This table gives calculated minimum optical phonon frequency, maximum zone-centre phonon frequency without LO shift and band gap for 14 crystals of three elements. The method is r2SCAN, and the program is the unnamed code. The mean atomic mass is not a calculated result. It follows directly from the formula.

```
crystal               min. optical phonon at Γ (cm⁻¹)  max. phonon at Γ, no LO shift (cm⁻¹)  band gap (eV)  mean atomic mass (u)
W2MoSi6 (C222)                                    162                                 423.6            0.0                 70.24
Cu2AgPt (I-4m2)                                   128                                 209.2            0.0                107.51
Ga2AsN (P-4m2)                                    111                                 469.7            0.0                 57.09
NiPdSi4 (P4/mmm)                                  107                                 370.4            0.0                 46.24
Al3As2P (I-4m2)                                   101                                 434.1            1.8                 43.63
LaFeSi (P4/nmm)                                    95                                 384.4            0.0                 74.28
Zr3Ni3Sb4 (I-43d)                                  94                                 272.7            0.6                 93.68
MgFeF4 (Cmmm)                                      67                                 511.2            1.0                 26.02
BiVO4 (I4_1/amd)                                   65                                 876.8            2.9                 53.99
Na4HgP2 (R-3m)                                     55                                 342.1            1.2                 50.64
AlIn3Sb4 (P-43m)                                   41                                 290.6            0.5                107.31
Rb2SnO2 (P2_12_12_1)                               31                                 620.4            2.5                 64.33
CdPbSe2 (P4/mmm)                                   21                                 117.6            0.0                119.39
BaTiF6 (R-3m)                                     −38                                 617.8            5.0                 37.40
```

- Of all entries, BiVO4 shows the highest maximum zone-centre phonon frequency without LO shift and CdPbSe2 the lowest maximum zone-centre phonon frequency without LO shift.
- In general, the maximum zone-centre phonon frequency without LO shift is lower where the mean atomic mass is higher, though not in every case.
- Rb2SnO2 and NiPdSi4 go against the tendency. With 64.33 u against 46.24 u, the mean atomic mass of Rb2SnO2 is higher, while its maximum zone-centre phonon frequency without LO shift, 620.4 cm⁻¹, is higher than that of NiPdSi4, 370.4 cm⁻¹.
- W2MoSi6 and Na4HgP2 also break the trend. The mean atomic mass of W2MoSi6 is higher (70.24 u vs. 50.64 u), but its maximum zone-centre phonon frequency without LO shift is higher (423.6 cm⁻¹ vs. 342.1 cm⁻¹).

Read the negative frequencies in this table as imaginary ones. An imaginary phonon frequency signals that the structure is not stable in its present form.